Below you find the Fermi velocity and volume per atom for 6 crystals of space group P6/mmm. The numbers are calculated values. We used PBEsol in Quantum ESPRESSO. The mean atomic mass is listed for comparison. It is worked out from the formula alone.

```
crystal	mean Fermi velocity (×10⁵ m/s)	volume per atom (Å³)	mean atomic mass (u)
VGa2	2.8	14.092	63
TaGa2	4.6	15.662	107
NbGa2	4.6	15.690	77
ZrP2	6.9	15.892	51
TiGe2	5.5	16.049	64
Al	13.6	16.797	27
```

Compare the Fermi velocity with the volume per atom. On the whole, a higher Fermi velocity comes with a larger volume per atom. The tendency does not always hold. For ZrP2 the Fermi velocity is 6.9 ×10⁵ m/s, for TiGe2 it is 5.5 ×10⁵ m/s. The volume per atom of ZrP2 is 15.892 Å³, which is smaller than the 16.049 Å³ of TiGe2. Al has the highest Fermi velocity in the table, at 13.6 ×10⁵ m/s. VGa2 has the lowest Fermi velocity, at 2.8 ×10⁵ m/s.